### Calculated density, elastic constant C33 and elastic constant C13 for crystals that contain zirconium

Using UPET 0.3.1 and PET-MAD-S 1.6, I worked out the density, elastic constant C33 and elastic constant C13 of 11 crystals that contain zirconium. The results are gathered in the table.

<table>
<tr><th>crystal</th><th>structure</th><th>density (g/cm³)</th><th>C33 (GPa)</th><th>C13 (GPa)</th></tr>
<tr><td>Zr2Si3C5</td><td>R3m</td><td>4.26</td><td>346.52</td><td>95.1</td></tr>
<tr><td>ZrS</td><td>WC type</td><td>5.65</td><td>327.73</td><td>77.3</td></tr>
<tr><td>BaZrTe3</td><td>P6_3/mmc</td><td>5.84</td><td>64.30</td><td>17.4</td></tr>
<tr><td>Zr2GaSb3</td><td>P-4m2</td><td>7.53</td><td>162.84</td><td>58.1</td></tr>
<tr><td>Zr10AlGaSb6</td><td>P-31m</td><td>7.53</td><td>189.80</td><td>55.8</td></tr>
<tr><td>ZrNb4C2N3</td><td>R-3m</td><td>7.73</td><td>386.34</td><td>187.9</td></tr>
<tr><td>Zr2HfTi2N5</td><td>R-3m</td><td>7.93</td><td>378.58</td><td>152.6</td></tr>
<tr><td>Zr3HfMo2N6</td><td>P-3m1</td><td>8.66</td><td>529.37</td><td>190.5</td></tr>
<tr><td>ZrHfVN3</td><td>P3m1</td><td>9.26</td><td>395.33</td><td>158.6</td></tr>
<tr><td>Zr3Hf3TiN7</td><td>I4mm</td><td>9.75</td><td>491.77</td><td>81.9</td></tr>
<tr><td>ZrWN</td><td>P3m1</td><td>11.50</td><td>365.15</td><td>193.2</td></tr>
</table>

- The elastic constant C33 and the density largely move in step: the higher the one, the higher the other, as a rule.
- The tendency does not hold for Zr2Si3C5 compared with Zr2GaSb3. Although the elastic constant C33 of Zr2Si3C5 is higher (346.52 GPa against 162.84 GPa), its density, 4.26 g/cm³, is lower than the 7.53 g/cm³ of Zr2GaSb3.
- The highest density in the table belongs to ZrWN, at 11.50 g/cm³, and the lowest to Zr2Si3C5, at 4.26 g/cm³.
- Averaging the density gives 9.14 g/cm³ for the 6 crystals that contain nitrogen and 6.16 g/cm³ for all the others.